Density of states near the Fermi level, mean nearest-neighbour distance and density, crystals that contain magnesium

This table gives 6 crystals that contain magnesium with their density of states near the Fermi level, mean nearest-neighbour distance and density, calculated in VASP with HSE06.

| crystal | structure | DOS within 0.2 eV of the Fermi level (states/eV per atom) | mean nearest-neighbour distance (Å) | density (g/cm³) |
|---|---|---|---|---|
| MgAgSb | half-Heusler | 0.11 | 2.8194 | 6.1 |
| LiMgSb | half-Heusler | 0.13 | 2.7356 | 4.0 |
| MgAuSb | half-Heusler | 0.10 | 2.7996 | 8.4 |
| MgCuSb | half-Heusler | 0.09 | 2.6855 | 5.8 |
| MgB2 | P6/mmm | 0.18 | 2.0112 | 2.7 |
| MgInSb | half-Heusler | 0.29 | 3.0583 | 4.9 |

- Of all entries, MgInSb has the highest density of states near the Fermi level, 0.29 states/eV per atom, and MgCuSb the lowest density of states near the Fermi level, 0.09 states/eV per atom.
- A higher density of states near the Fermi level generally goes with a lower density here, though not in every case.
- One exception: the density of states near the Fermi level of MgAgSb is higher than that of MgCuSb, 0.11 states/eV per atom against 0.09 states/eV per atom, yet its density, 6.1 g/cm³, is higher than 5.8 g/cm³.
- Density of states near the Fermi level is not monotonic down the group (MgCuSb 0.09 states/eV per atom, MgAgSb 0.11 states/eV per atom, MgAuSb 0.10 states/eV per atom).